For 12 crystals of space group P3m1, the density and mean nearest-neighbour distance were calculated with the unnamed plane-wave code at the r2SCAN+rVV10 level. The results are given in the table. The column for the mean atomic mass is given by the formula and does not depend on the calculations.

\begin{tabular}{lrrr}
\hline
crystal & density (g/cm³) & mean nearest-neighbour distance (Å) & mean atomic mass (u) \\
\hline
SiPbC2 & 7.7 & 1.971 & 64.83 \\
MgGe2SnO5 & 4.6 & 2.007 & 40.92 \\
TaSi3Ge2C2 & 6.1 & 2.124 & 54.31 \\
SiGe & 3.9 & 2.383 & 50.36 \\
MgCdS2 & 3.5 & 2.469 & 50.21 \\
VW3Te4Se4 & 8.6 & 2.591 & 119.06 \\
ReW3Te4Se4 & 9.4 & 2.596 & 130.33 \\
TaW3Te4Se4 & 9.2 & 2.616 & 129.90 \\
NbW3Te4Se4 & 8.7 & 2.617 & 122.56 \\
W2MoTe6 & 8.8 & 2.722 & 136.58 \\
Ga3InGeTe7 & 6.4 & 2.808 & 107.48 \\
Bi2TeSe & 8.0 & 3.023 & 156.13 \\
\hline
\end{tabular}

The mean nearest-neighbour distance and the mean atomic mass are found to rise together in most cases. Ga3InGeTe7 goes against this: its mean nearest-neighbour distance is larger than that of ReW3Te4Se4 (2.808 Å against 2.596 Å), yet its mean atomic mass is lower (107.48 u against 130.33 u). For MgCdS2 relative to SiPbC2, too, the tendency is not observed. With 2.469 Å against 1.971 Å, the mean nearest-neighbour distance of MgCdS2 is larger, whereas its mean atomic mass of 50.21 u is lower than the value of 64.83 u found for SiPbC2.

The possibility of making all of these crystals is not shown by these calculations, and some of the crystals exist only on paper.